Here are 11 crystals that contain tin, each with its volume per atom, formation energy and density. The numbers come from calculations with SevenNet-0, run in SevenNet 0.13.0.

| crystal | volume per atom (Å³) | formation energy (eV/atom) | density (g/cm³) |
|---|---|---|---|
| Hf3SnO8 (Pmm2) | 11.51 | -3.03 | 9.4 |
| Hf2TiSnO8 (P2) | 11.95 | -2.96 | 7.5 |
| Hf2SiSnO8 (Pmmm) | 11.54 | -2.72 | 7.6 |
| Ca2TiSnO6 (P4/mmm) | 12.61 | -2.61 | 4.5 |
| BaAl2SnO6 (Imm2) | 11.48 | -2.40 | 5.9 |
| SiGe2SnO8 (C2) | 16.42 | -1.88 | 3.5 |
| Li2CdSn (Heusler) | 19.19 | -0.32 | 5.3 |
| BeSnP2 (I-42d) | 20.05 | -0.26 | 3.9 |
| MgSn3 (Cu3Au type) | 26.31 | -0.04 | 6.0 |
| Si3Ge4Sn (P-43m) | 23.38 | 0.02 | 4.4 |
| VCr2Sn (Heusler) | 14.10 | 0.10 | 8.1 |

VCr2Sn has the highest formation energy in the table. The lowest belongs to Hf3SnO8. Crystals with a higher formation energy tend to have a larger volume per atom as well.

The tendency does not hold for BaAl2SnO6 and Hf2TiSnO8. Of the two, BaAl2SnO6 has the higher formation energy, at -2.40 eV/atom compared with -2.96 eV/atom. But its volume per atom of 11.48 Å³ is smaller than the 11.95 Å³ of Hf2TiSnO8. Among the crystals, 6 contain oxygen. Their mean formation energy is -2.60 eV/atom, compared with -0.10 eV/atom for the others.